Using VASP 6.6.1 with r2SCAN, we obtained the maximum shift of a host atom, maximum gap near the Fermi level and outward shift of the neighbours of 15 sulfur vacancies in crystals that contain sulfur, listed below.

\begin{tabular}{lrrrrr}
\hline
crystal & crystal structure & defect & max. shift of a host atom (Å) & max. gap near the Fermi level (eV) & mean outward shift of neighbours (Å) \\
\hline
Cd3Se2S & P3m1 & S vacancy (site 1 of 2), cell of 35 atoms & 0.8 & 1.275 & -0.35 \\
Cd3Hg3Se4S2 & P3m1 & S vacancy (next to 4 Cd), cell of 35 atoms & 0.8 & 0.368 & -0.34 \\
Cd2SeS & Cm & S vacancy (site 1 of 3), cell of 35 atoms & 0.7 & 1.604 & -0.20 \\
Zn2Cd2SeS3 & Pm & S vacancy (site 3 of 3), cell of 31 atoms & 0.7 & 2.199 & -0.28 \\
MgCdS2 & R-3m & S vacancy, cell of 27 atoms & 0.6 & 1.835 & -0.19 \\
ZnCd3S4 & P-43m & S vacancy, cell of 31 atoms & 0.6 & 2.245 & -0.25 \\
TiSn3S8 & R-3m & S vacancy (next to 3 Sn), cell of 23 atoms & 0.5 & 0.410 & 0.06 \\
Ga4Se3S & – & S vacancy, sheet, cell of 31 atoms & 0.5 & 1.190 & -0.22 \\
Hf2SnS6 & – & S vacancy (next to 3 Hf), sheet, cell of 26 atoms & 0.5 & 1.483 & 0.32 \\
KCSN & Pbcm & S vacancy, cell of 31 atoms & 0.3 & 4.577 & -0.16 \\
Mg8TeSe3S4 & P3m1 & S vacancy (site 3 of 4), cell of 47 atoms & 0.3 & 1.951 & -0.17 \\
Ga4TeSeS2 & – & S vacancy (site 1 of 2), sheet, cell of 31 atoms & 0.3 & 1.119 & -0.16 \\
RuS2 & Pa-3 & S vacancy, cell of 23 atoms & 0.3 & 0.488 & -0.01 \\
Pb5Se3S2 & C2/m & S vacancy, cell of 29 atoms & 0.1 & 0.392 & -0.02 \\
MgS & rock salt & S vacancy, cell of 31 atoms & 0.1 & 1.746 & -0.07 \\
\hline
\end{tabular}

In this table, the maximum gap near the Fermi level and the outward shift of the neighbours show no clear relation. The maximum gap near the Fermi level ranges from 0.368 eV for the S vacancy in Cd3Hg3Se4S2 to 4.577 eV for the S vacancy in KCSN.